Here we look at 11 crystals that contain indium. Their density, formation energy and volume per atom, as listed below, are results of calculations with PBEsol, performed in Quantum ESPRESSO. The column of mean atomic masses requires no calculation of this kind, since it is determined by the formula alone.

| crystal | structure | mean atomic mass (u) | density (g/cm³) | formation energy (eV/atom) | volume per atom (Å³) |
|---|---|---|---|---|---|
| AlGa2InBi2As2 | Pm | 106.13 | 6.21 | -0.0724 | 28.363 |
| InPO4 | Cmcm | 34.96 | 4.78 | -2.1114 | 12.145 |
| NaInF2 | R-3m | 43.95 | 4.82 | -2.1181 | 15.154 |
| V2InTlO6 | R3 | 51.71 | 3.60 | -1.6026 | 23.847 |
| Al4In2Sb5N | P3m1 | 80.03 | 4.84 | 0.0334 | 27.464 |
| In3SbAs2 | I-4m2 | 102.68 | 5.64 | -0.1331 | 30.251 |
| GaIn2Bi2P | I-4m2 | 124.72 | 6.60 | 0.0206 | 31.394 |
| In4PN3 | P-43m | 66.53 | 6.24 | 0.0607 | 17.714 |
| YSc3In2N6 | Amm2 | 44.79 | 6.10 | -1.2522 | 12.197 |
| Ga4InSb5 | Cm | 100.25 | 5.63 | -0.1065 | 29.593 |
| CaIn2Si2 | P4mm | 65.18 | 3.99 | 0.0528 | 27.137 |

Of the crystals in the table, GaIn2Bi2P has the largest volume per atom, 31.394 Å³, and InPO4 has the smallest, 12.145 Å³. There is a general tendency for the mean atomic mass to be higher where the volume per atom is larger. The tendency does not hold for every pair. Compare NaInF2 and YSc3In2N6: NaInF2 has the larger volume per atom (15.154 Å³ against 12.197 Å³), while its mean atomic mass is lower (43.95 u against 44.79 u). If we separate the 3 crystals that contain gallium from the rest, we find an average volume per atom of 29.783 Å³ for this group and 20.739 Å³ for the remaining crystals.